For 8 crystals with the antifluorite structure, the lattice parameter a, minimum optical phonon frequency and maximum zone-centre phonon frequency without LO shift were calculated with HISS using the unnamed code and are given below.

| crystal | a (Å) | min. optical phonon at Γ (cm⁻¹) | max. phonon at Γ, no LO shift (cm⁻¹) |
|---|---|---|---|
| Be2Si | 5.27 | 383.3 | 452 |
| Al2Co | 5.56 | 273.0 | 341 |
| Mg2Si | 6.33 | 267.0 | 285 |
| In2Rh | 6.29 | 146.2 | 168 |
| Zn2Si | 5.88 | 141.2 | 237 |
| In2Pd | 6.38 | 128.8 | 153 |
| Cd2Si | 6.41 | 108.0 | 183 |
| In2Ag | 6.63 | 99.9 | 128 |

In this set, Be2Si has the smallest lattice parameter a, 5.27 Å, and In2Ag the largest, 6.63 Å. The lattice parameter a and the minimum optical phonon frequency tend to run in opposite directions: a larger lattice parameter a usually comes with a lower minimum optical phonon frequency.

Mg2Si does not follow this tendency: its lattice parameter a is larger than that of Zn2Si (6.33 Å compared with 5.88 Å), yet its minimum optical phonon frequency is higher (267.0 cm⁻¹ compared with 141.2 cm⁻¹). Averaged over the 3 crystals that contain indium, the lattice parameter a is 6.43 Å, compared with 5.89 Å for the rest. The lattice parameter a hardly distinguishes Mg2Si from In2Pd, at 6.33 Å and 6.38 Å. The minimum optical phonon frequency, at 267.0 cm⁻¹ and 128.8 cm⁻¹, does.